Volumes per atom of crystals that contain titanium

Consider the 15 crystals that contain titanium in the table below, whose volumes per atom have been obtained from PBEsol calculations run in GPAW. The mean atomic mass is fixed by the formula, so it is not among the calculated results.

```
crystal      structure  mean atomic mass (u)  volume per atom (Å³)
Ti2SiC        P6_3/mmc                  34.0                12.615
Ti4ZnGaC2        P-6m2                  43.8                13.393
Ti4ZnGeC2        P-6m2                  44.2                13.222
ZrTi2NbSi4        Cmmm                  49.0                15.399
HfTi2N3         I4/mmm                  52.7                10.185
Ti3InC           Pm-3m                  54.1                14.798
TiCdSeO2        P4/mmm                  54.2                15.469
TiVGe2            Pmm2                  61.0                14.861
TiTaAl3Co         Amm2                  61.4                14.611
TiPbSO2           Pmm2                  63.8                15.905
TiSnPb2O6         P4mm                  67.7                13.131
TiGa12            Im-3                  68.0                17.046
Ti3Bi         P6_3/mmc                  88.1                17.989
TiCuPtMo9         P4mm                  97.5                15.067
Hf3TiSi2Ge2       Fmmm                  98.1                17.081
```

If we order the crystals by mean atomic mass, the volume per atom mostly increases along the list, so a higher mean atomic mass tends to come with a larger volume per atom. TiSnPb2O6 and ZrTi2NbSi4 go against this tendency. TiSnPb2O6 has the higher mean atomic mass (67.7 u against 49.0 u), yet its volume per atom is smaller: 13.131 Å³ against 15.399 Å³. Although the mean atomic mass of TiSnPb2O6 (67.7 u) is close to that of TiGa12 (68.0 u), the two crystals differ clearly in volume per atom, with 13.131 Å³ and 17.046 Å³. Of all the crystals in the table, Ti3Bi has the largest volume per atom, 17.989 Å³, and HfTi2N3 the smallest, 10.185 Å³.